## A table of computed volume per atom and density for crystals of three elements

We calculated the volume per atom and density of 17 crystals of three elements with PBE+D3(BJ). The runs were done in VASP 6.6.1. The table below collects the results. The mean atomic mass follows from the composition. It is not an output of the calculations.

<table>
<tr><th>crystal</th><th>volume per atom (Å³)</th><th>mean atomic mass (u)</th><th>density (g/cm³)</th></tr>
<tr><td>Hg2IO (C2/c)</td><td>25.93</td><td>136.02</td><td>8.7</td></tr>
<tr><td>SrHfTe6 (Amm2)</td><td>29.07</td><td>128.96</td><td>7.4</td></tr>
<tr><td>InSbI6 (R3)</td><td>39.44</td><td>124.75</td><td>5.3</td></tr>
<tr><td>W2TeSe3 (P2_1/m)</td><td>21.08</td><td>122.03</td><td>9.6</td></tr>
<tr><td>HfPt2Se6 (C2/m)</td><td>21.89</td><td>115.83</td><td>8.8</td></tr>
<tr><td>Zn2BiBr (P3m1)</td><td>30.52</td><td>104.91</td><td>5.7</td></tr>
<tr><td>TaInSe4 (P2/m)</td><td>24.10</td><td>101.94</td><td>7.0</td></tr>
<tr><td>TaNb3Se8 (P2/m)</td><td>21.32</td><td>90.95</td><td>7.1</td></tr>
<tr><td>As2Te2S (C2/m)</td><td>24.81</td><td>87.42</td><td>5.9</td></tr>
<tr><td>GeSnSe4 (P-1)</td><td>23.83</td><td>84.54</td><td>5.9</td></tr>
<tr><td>TiBr3Cl (P2)</td><td>28.32</td><td>64.61</td><td>3.8</td></tr>
<tr><td>Nb2SnS6 (C2/m)</td><td>19.58</td><td>55.21</td><td>4.7</td></tr>
<tr><td>BaZnF4 (R-3m)</td><td>15.42</td><td>46.45</td><td>5.0</td></tr>
<tr><td>Ti2SeS3 (Cm)</td><td>18.82</td><td>45.15</td><td>4.0</td></tr>
<tr><td>Mg10AlBi (C2)</td><td>21.76</td><td>39.92</td><td>3.0</td></tr>
<tr><td>TiZnO3 (C2/m)</td><td>11.48</td><td>32.25</td><td>4.7</td></tr>
<tr><td>MgSiO3 (C2/c)</td><td>10.82</td><td>20.08</td><td>3.1</td></tr>
</table>

The volume per atom spans from 10.82 Å³ for MgSiO3 to 39.44 Å³ for InSbI6. Crystals with a higher mean atomic mass tend to have a larger volume per atom. The trend is not strict. W2TeSe3 and TiBr3Cl run against this trend. W2TeSe3 has the higher mean atomic mass (122.03 u against 64.61 u). Yet its volume per atom is smaller (21.08 Å³ against 28.32 Å³). The mean volume per atom is 16.08 Å³ over the 3 crystals that contain oxygen. It is 24.28 Å³ over the remaining crystals.